# Volume per atom and band gap for a set of crystals that contain magnesium

For 11 crystals that contain magnesium, the table gives volume per atom and band gap. The values come from PBE calculations that I run in SIESTA 5.4.2. The column with the mean atomic mass needs no calculation beyond the formula. Band gaps from PBE usually come out smaller than measured ones. Calculations of this kind cannot show that all of these crystals can be made. Some of them exist only on paper.

\begin{tabular}{lrrrr}
\hline
crystal & structure & volume per atom (Å³) & band gap (eV) & mean atomic mass (u) \\
\hline
Mg3ZnF8 & Immm & 11.8 & 5.594 & 24 \\
Mg5ZnO6 & P2/m & 9.9 & 3.330 & 24 \\
MgGa2GeN4 & I-4 & 12.1 & 1.735 & 37 \\
Mg2Zn3CdO6 & R3 & 13.0 & 1.303 & 38 \\
LuMgAlO4 & I4mm & 11.2 & 1.236 & 41 \\
MgZn5Pb2Te8 & P3m1 & 34.8 & 1.081 & 112 \\
Sr2MgReS6 & Fm-3m & 22.4 & 0.000 & 58 \\
Ca3Mg & Fm-3m & 35.3 & 0.000 & 36 \\
Li3Mg5 & Im-3m & 20.9 & 0.000 & 18 \\
Mg4CuAs3 & P-6m2 & 21.9 & 0.000 & 48 \\
Mg2Bi & antifluorite & 31.1 & 0.000 & 86 \\
\hline
\end{tabular}

Ca3Mg has the largest volume per atom in the table, 35.3 Å³, and Mg5ZnO6 the smallest, 9.9 Å³. On the whole, the volume per atom falls as the band gap rises: where the band gap is larger, the volume per atom tends to be smaller. Compare MgZn5Pb2Te8 with Li3Mg5. The band gap is 1.081 eV for MgZn5Pb2Te8 and 0.000 eV for Li3Mg5. The volume per atom is 34.8 Å³ and 20.9 Å³. So MgZn5Pb2Te8 has the larger band gap and yet the larger volume per atom. One more counterexample involves LuMgAlO4 and MgGa2GeN4. For LuMgAlO4 the band gap is 1.236 eV, and for MgGa2GeN4 it is 1.735 eV, so MgGa2GeN4 has the larger band gap, but the volume per atom of MgGa2GeN4 (12.1 Å³) is larger than that of LuMgAlO4 (11.2 Å³). The crystals that contain oxygen (3 of them) have a mean volume per atom of 11.4 Å³, the others one of 23.8 Å³.